Work function and density of states near the Fermi level of films that contain palladium

The values of work function and density of states near the Fermi level below were calculated, not measured. They cover 9 films that contain palladium and were obtained with PBEsol in PySCF.

| crystal | crystal structure | film | work function (eV) | DOS within 0.2 eV of the Fermi level (states/eV per atom) |
|---|---|---|---|---|
| PdPtSiGe(100) | Pmn2_1 | 7.2 Å | 4.7 | 0.387 |
| PdBi(11-20) | NiAs type | 8.5 Å | 4.4 | 0.516 |
| AuPd3Pt2(101) | – | 14 Å, Au at the surface | 5.4 | 1.640 |
| Pd3Te4S2(10-10) | – | 10 Å, S at the surface | 5.6 | 0.538 |
| Cd3Pd(111) | – | 7 Å, Cd at the surface | 4.4 | 0.431 |
| PdSi(010) | Pnma | 3.4 Å | 4.6 | 0.468 |
| AgPd2(0001) | – | 7 Å, Pd at the surface | 5.5 | 0.926 |
| Pd3Te4Se2(10-10) | – | 10 Å, Se at the surface | 5.3 | 0.433 |
| PdPt(101) | P4/mmm | 13.5 Å | 5.6 | 1.894 |

With a density of states near the Fermi level of 0.431 states/eV per atom, Cd3Pd(111) nearly matches Pd3Te4Se2(10-10) at 0.433 states/eV per atom. The work function is 4.4 eV for Cd3Pd(111) but 5.3 eV for Pd3Te4Se2(10-10). The density of states near the Fermi level and the work function tend to rise together. The tendency does not hold for PdBi(11-20) and PdPtSiGe(100). PdBi(11-20) has a higher density of states near the Fermi level (0.516 states/eV per atom vs. 0.387 states/eV per atom). Its work function is nonetheless smaller (4.4 eV vs. 4.7 eV).